Crystals that contain tantalum, density and density of states near the Fermi level

For 13 crystals that contain tantalum we now have density and density of states near the Fermi level, calculated at the rMS-RPBEl level in VASP. They are all in the table.

```
crystal           structure  density (g/cm³)  DOS within 0.2 eV of the Fermi level (states/eV per atom)
TaFePb2O6            P4/mmm              9.5                                                       0.13
Ba2ZrTaO6             Fm-3m              7.3                                                       0.20
Ba2HfTaO6             Fm-3m              8.5                                                       0.20
SrTaO3     cubic perovskite              7.8                                                       0.23
Ba2TiTaO6             Fm-3m              7.3                                                       0.23
Ti2TaC3                Immm              8.2                                                       0.26
TiTaIrMo              F-43m             13.7                                                       0.27
Ta2N                  P-31m             15.7                                                       0.33
TaMo2                P4/mmm             12.7                                                       0.46
TaPt                 P4/mmm             19.6                                                       0.53
TaAu                 P4/mmm             18.4                                                       0.65
TaIr                 P4/mmm             19.8                                                       0.71
Ta3Mo2                 R-3m             14.5                                                       0.73
```

There is a general tendency for a higher density to come with a higher density of states near the Fermi level. TaFePb2O6 and Ba2TiTaO6 don't fit this. The density of TaFePb2O6 is higher (9.5 g/cm³ vs. 7.3 g/cm³), but its density of states near the Fermi level of 0.13 states/eV per atom is lower than the 0.23 states/eV per atom of Ba2TiTaO6. Splitting the table: the 5 crystals that contain oxygen average 8.1 g/cm³ in density, the rest 15.3 g/cm³.